# Table of formation energy, elastic constant C11, elastic constant C13 and elastic constant C33 for crystals of two elements

Here we compare 6 crystals of two elements. For each one the table gives the formation energy, elastic constant C11, elastic constant C13 and elastic constant C33. The values come from PBEsol calculations in GPAW.

| crystal | structure | formation energy (eV/atom) | C11 (GPa) | C13 (GPa) | C33 (GPa) |
|---|---|---|---|---|---|
| TaTe4 | P4/mcc | -0.2730 | 76.27 | 12 | 97.24 |
| Li3Ag | P6_3/mmc | -0.1206 | 43.99 | 15 | 58.57 |
| Ba3Si2 | P4_32_12 | -0.4119 | 53.29 | 24 | 63.05 |
| Li3In | I4/mmm | -0.2507 | 26.60 | 25 | 30.60 |
| HgTe | P3_221 | -0.1276 | 49.36 | 27 | 57.66 |
| TaPd | P4/mmm | -0.3203 | 415.66 | 164 | 371.06 |

The formation energy ranges from -0.4119 eV/atom for Ba3Si2 to -0.1206 eV/atom for Li3Ag. The formation energy and the elastic constant C11 tend to move in opposite directions. A higher formation energy usually goes with a lower elastic constant C11. Ba3Si2 has a formation energy of -0.4119 eV/atom and an elastic constant C11 of 53.29 GPa. TaTe4 has a higher formation energy, -0.2730 eV/atom. Its elastic constant C11, 76.27 GPa, is nonetheless higher. This pair goes against the trend.